### Computed data for crystals that contain oxygen: band gap and refractive index

We calculated the band gap and refractive index of 12 crystals that contain oxygen with HLE16 in VASP. The table collects the results. The calculations use structures previously relaxed with r2SCAN. The column of mean atomic mass comes from the formula, not from the calculations.

| crystal | band gap (eV) | long-wavelength refractive index | mean atomic mass (u) |
|---|---|---|---|
| Sr2ZnWO6 (I4/m) | 3.2 | 2.03 | 52 |
| SnO2 (Pbcn) | 1.7 | 2.00 | 50 |
| Ca2ZnWO6 (I4/m) | 3.2 | 2.06 | 43 |
| Hf3SnO8 (P2) | 3.9 | 2.07 | 65 |
| LaTaO4 (Cmc2_1) | 1.9 | 2.37 | 64 |
| Ga2O3 (R-3c) | 3.6 | 1.91 | 37 |
| LuTaO4 (Cmc2_1) | 3.5 | 2.10 | 70 |
| HfSn3O8 (P2) | 2.8 | 2.01 | 55 |
| HfO2 (Pbcn) | 4.8 | 2.10 | 70 |
| In2O3 (R-3c) | 2.2 | 1.98 | 56 |
| Sc2TiSnO7 (Cm) | 4.0 | 1.98 | 33 |
| HfSnO4 (Pnc2) | 3.5 | 2.04 | 60 |

LaTaO4 has the highest refractive index in the table (2.37), and Ga2O3 has the lowest refractive index (1.91). Crystals with a higher mean atomic mass tend to have a higher refractive index. Compared with Ca2ZnWO6, In2O3 has the higher mean atomic mass (56 u against 43 u), yet its refractive index is lower, at 1.98 against 2.06.